**Calculated Fermi velocity and lattice parameter c for crystals of the CdI2 type**

For 8 crystals of the CdI2 type, the table gives the Fermi velocity and lattice parameter c as calculated with r2SCAN in the unnamed code. The mean atomic mass does not come from the calculations. It follows from the formula.

```
crystal  mean atomic mass (u)  mean Fermi velocity (×10⁵ m/s)   c (Å)
PtBi2                     204                             8.7  5.5248
TaRe2                     184                             6.4  2.7639
PtTe2                     150                             5.1  5.5175
W2C                       127                             7.1  4.6536
Hf2C                      123                             3.6  5.3018
Zr2S                       72                             4.0  5.6574
Mo2C                       68                             6.5  4.6452
CaSi2                      32                             6.6  4.9277
```

Here the lattice parameter c gives no clear guide to the Fermi velocity.